Table of density, volume per atom and density of states near the Fermi level for crystals of space group Fm-3m

The table below lists the density, volume per atom and density of states near the Fermi level of 7 crystals of space group Fm-3m, calculated with vdW-DF-C09 in SIESTA 5.4.2.

| crystal | density (g/cm³) | volume per atom (Å³) | DOS within 0.2 eV of the Fermi level (states/eV per atom) |
|---|---|---|---|
| Cs2MnTlCl6 | 4.3 | 28.658 | 0.21 |
| Cs2MnTlF6 | 5.8 | 18.384 | 0.33 |
| Cs2MnTlH6 | 5.3 | 16.497 | 0.43 |
| Ba2TaRuO6 | 8.2 | 13.145 | 0.39 |
| InCu7 | 9.2 | 12.585 | 0.23 |
| InAg7 | 10.5 | 17.223 | 0.20 |
| K2AgWBr6 | 4.8 | 29.107 | 1.16 |

Of the crystals listed, InAg7 has the highest density, at 10.5 g/cm³, and Cs2MnTlCl6 has the lowest, at 4.3 g/cm³. As a rule, though with some exceptions, the volume per atom is smaller for crystals whose density is higher. The tendency does not hold for InAg7 and Ba2TaRuO6: InAg7 has the higher density of the two, 10.5 g/cm³ against 8.2 g/cm³, but its volume per atom, 17.223 Å³, is larger than that of Ba2TaRuO6, 13.145 Å³. Between the two, InAg7 has more room per atom yet the higher density. Heavier atoms are the reason: on average 108.74 u for InAg7 and 65.27 u for Ba2TaRuO6. Separating the 3 crystals that contain thallium from the rest gives mean density values of 5.1 g/cm³ and 8.2 g/cm³ respectively.